## Tin-doped crystals: distance to the site's neighbours, change in volume per atom and maximum gap near the Fermi level

The following values of distance to the site's neighbours, change in volume per atom and maximum gap near the Fermi level were calculated for 9 tin-doped crystals with PBEsol, using VASP 6.6.1.

```
crystal     crystal structure                                                               defect  mean distance to neighbours (Å)  change in volume (%)  max. gap near the Fermi level (eV)
Ga3AsP2                  P3m1                                           Sn-doped, cell of 24 atoms                            2.531                   2.8                                 0.7
NaLiGeTeO6                 R3                                           Sn-doped, cell of 40 atoms                            2.070                   2.2                                 2.9
B3SbAs2                  P3m1                                           Sn-doped, cell of 24 atoms                            2.235                   2.1                                 0.5
Al4AsP3                 I-42m  Sn-doped, −0.5% biaxial strain in the (001) plane, cell of 32 atoms                            2.608                   1.6                                 0.3
Ta2O5                    Cmmm                                           Sn-doped, cell of 28 atoms                            2.054                   1.2                                 2.3
AlP                  wurtzite                                           Sn-doped, cell of 36 atoms                            2.539                   1.2                                 1.4
InP               zinc blende                                           Sn-doped, cell of 32 atoms                            2.587                   1.0                                 0.4
NaLiTa2O6                  R3                                           Sn-doped, cell of 40 atoms                            2.051                   0.8                                 3.2
BiFeO3                    R3c                                           Sn-doped, cell of 30 atoms                            2.142                  -0.8                                 0.3
```

Averaged over the 4 crystals that contain oxygen, the maximum gap near the Fermi level is 2.2 eV, against 0.7 eV for the rest. Across the table, the maximum gap near the Fermi level generally falls as the distance to the site's neighbours rises. Sn-doped AlP and Sn-doped BiFeO3 run against this tendency: Sn-doped AlP has the larger distance to the site's neighbours (2.539 Å against 2.142 Å), yet its maximum gap near the Fermi level is larger (1.4 eV against 0.3 eV).